The following table gives calculated values for the Poisson's ratio and longitudinal speed of sound of 14 crystals that contain copper. The calculations were carried out in UPET 0.3.1 with PET-MAD-S 1.6. We should point out that the mean atomic mass is simply obtained from the formula and was not calculated.

| crystal | Poisson's ratio | mean atomic mass (u) | longitudinal speed of sound (km/s) |
|---|---|---|---|
| InCuAu (Imma) | 0.389 | 125.1 | 3.116 |
| Cu2HgGeTe4 (Ama2) | 0.351 | 113.8 | 3.220 |
| MgHfCu2Te4 (I-4) | 0.399 | 105.0 | 3.275 |
| CuAgSb2S4 (Pmn2_1) | 0.291 | 67.9 | 3.515 |
| Cu5AuSn6 (C2/m) | 0.351 | 102.2 | 3.717 |
| CuAsS2 (Pnma) | 0.242 | 50.6 | 3.826 |
| GaInCu2Se4 (I-42m) | 0.326 | 78.4 | 4.092 |
| ScCuSeS (Pmm2) | 0.412 | 54.9 | 4.588 |
| Cu2PtRh (P4mm) | 0.305 | 106.3 | 4.742 |
| CdCu2GeS4 (Aem2) | 0.333 | 55.0 | 4.792 |
| AlInCu2W4O16 (C2) | 0.324 | 52.5 | 5.021 |
| TiCu4GeS6 (Cm) | 0.361 | 47.3 | 5.109 |
| Cu2PdO4 (I4_1/a) | 0.334 | 42.5 | 5.545 |
| TiNbAl5Cu (P4/mmm) | 0.200 | 42.4 | 7.079 |

Of the crystals in the table, TiNbAl5Cu has the highest longitudinal speed of sound, 7.079 km/s, and InCuAu has the lowest, 3.116 km/s. The table suggests an inverse connection between longitudinal speed of sound and mean atomic mass. Crystals with a higher longitudinal speed of sound usually show a lower mean atomic mass. The tendency does not hold for every pair. Compare Cu2PtRh and CuAgSb2S4: Cu2PtRh has the higher longitudinal speed of sound (4.742 km/s against 3.515 km/s), while its mean atomic mass is higher (106.3 u against 67.9 u). A further exception concerns CdCu2GeS4 and CuAsS2: CdCu2GeS4 has the higher longitudinal speed of sound (4.792 km/s against 3.826 km/s), yet its mean atomic mass is higher than that of CuAsS2 (55.0 u against 50.6 u). A similar longitudinal speed of sound does not imply a similar mean atomic mass, as Cu2PtRh (4.742 km/s, 106.3 u) and CdCu2GeS4 (4.792 km/s, 55.0 u) show.